Films with (001) faces: calculated surface energy and work function

For 12 films with (001) faces, we calculated the surface energy and work function with LDA, using CP2K 2026.2, and collect the results in the following table.

| crystal | crystal structure | film | surface energy (J/m²) | work function (eV) |
|---|---|---|---|---|
| ZrN(001) | rock salt | 6.9 Å | 1.8 | 2.66 |
| TiN(001) | rock salt | 10.5 Å | 1.8 | 3.23 |
| TiSi(001) | Pnma | 9.8 Å | 2.9 | 4.21 |
| MnSe(001) | rock salt | 5.1 Å | 0.5 | 4.36 |
| TiSi2(001) | Cmcm | 3.6 Å | 2.1 | 4.52 |
| GeSb(001) | rock salt | 8.6 Å | 0.5 | 4.61 |
| VSi2(001) | Fddd | 10.4 Å | 2.4 | 4.62 |
| CoSi(001) | P2_13 | 4.4 Å | 2.3 | 4.85 |
| Cu(001) | fcc | 7.1 Å | 2.0 | 4.93 |
| VO2(001) | rutile | 4.2 Å | 2.0 | 5.00 |
| CuSe2(001) | Pa-3 | 12.1 Å | 0.4 | 5.11 |
| NiB(001) | Cmcm | 5.9 Å | 3.1 | 5.38 |

- We find no clear connection between the work function and the surface energy for these crystals.
- The highest surface energy in the table belongs to NiB(001), with 3.1 J/m², and the lowest surface energy to CuSe2(001), with 0.4 J/m².
- GeSb(001) and VSi2(001) have nearly the same work function (4.61 eV and 4.62 eV), but their surface energy differs clearly: 0.5 J/m² for GeSb(001) and 2.4 J/m² for VSi2(001).
- For the 4 crystals that contain silicon, the mean surface energy comes to 2.4 J/m². The other crystals give a mean of 1.5 J/m².